## Crystals that contain arsenic: minimum optical phonon frequency, density and band gap

The values of minimum optical phonon frequency, density and band gap shown here for 7 crystals that contain arsenic were obtained from calculations with PBE, run in the unnamed plane-wave code.

\begin{tabular}{lrrrr}
\hline
crystal & structure & min. optical phonon at Γ (cm⁻¹) & density (g/cm³) & band gap (eV) \\
\hline
Ga4Bi3As & Amm2 & 26.3 & 6.571 & 0.00 \\
MgIn2As2 & R-3m & 52.3 & 5.206 & 0.00 \\
AlGaInAs3 & Imm2 & 57.4 & 4.742 & 0.28 \\
Tl3AsSe2S & Cm & 23.6 & 6.695 & 0.92 \\
CaLiAs & P-62m & 116.5 & 3.203 & 1.26 \\
Al6SbAs3P2 & Cm & 73.6 & 3.352 & 1.33 \\
Al3As2P & I-4m2 & 92.6 & 3.208 & 1.50 \\
\hline
\end{tabular}

There is a general tendency for a larger band gap to go with a lower density. The comparison of Tl3AsSe2S with MgIn2As2 runs against the tendency: the band gap of Tl3AsSe2S is larger (0.92 eV against 0.00 eV), whereas its density is higher (6.695 g/cm³ against 5.206 g/cm³).

The band gaps obtained with PBE are usually somewhat smaller than the measured ones.